## Table of density of states near the Fermi level and distance to the site's neighbours for point defects in crystals that contain selenium

VASP 6.6.1 calculations at the PBE level gave the density of states near the Fermi level and distance to the site's neighbours of the 12 point defects in crystals that contain selenium listed here.

<table>
<tr><th>crystal</th><th>crystal structure</th><th>defect</th><th>DOS within 0.4 eV of the Fermi level (states/eV per atom)</th><th>mean distance to neighbours (Å)</th></tr>
<tr><td>Cu2SeO</td><td>P-4m2</td><td>12.5% F</td><td>0.42</td><td>2.19</td></tr>
<tr><td>CoSe2</td><td>Pa-3</td><td>12.5% Cl</td><td>0.63</td><td>2.53</td></tr>
<tr><td>Fe2TeSe</td><td>P-6m2</td><td>As-doped, cell of 32 atoms</td><td>1.05</td><td>2.59</td></tr>
<tr><td>Cr2CuSe4</td><td>spinel</td><td>In-doped, cell of 28 atoms</td><td>0.26</td><td>2.59</td></tr>
<tr><td>Cd3Se2S</td><td>P-3m1</td><td>Al-doped, cell of 24 atoms</td><td>0.08</td><td>2.68</td></tr>
<tr><td>YSe</td><td>rock salt</td><td>6.25% P</td><td>0.51</td><td>2.74</td></tr>
<tr><td>TaWSe4</td><td>–</td><td>16.7% Sb, sheet</td><td>0.34</td><td>2.77</td></tr>
<tr><td>Pt3Te4Se2</td><td>Cm</td><td>12.5% Bi</td><td>0.32</td><td>2.80</td></tr>
<tr><td>LuSe</td><td>rock salt</td><td>Zr-doped, cell of 32 atoms</td><td>0.52</td><td>2.84</td></tr>
<tr><td>ZrPtTe2Se2</td><td>–</td><td>25% Bi, sheet</td><td>0.29</td><td>2.89</td></tr>
<tr><td>NbSe2</td><td>–</td><td>8.33% Bi, sheet</td><td>0.59</td><td>2.90</td></tr>
<tr><td>AgSnSe2</td><td>R-3m</td><td>Cl-doped, cell of 28 atoms</td><td>0.29</td><td>2.98</td></tr>
</table>

No clear trend links density of states near the Fermi level and distance to the site's neighbours across these crystals.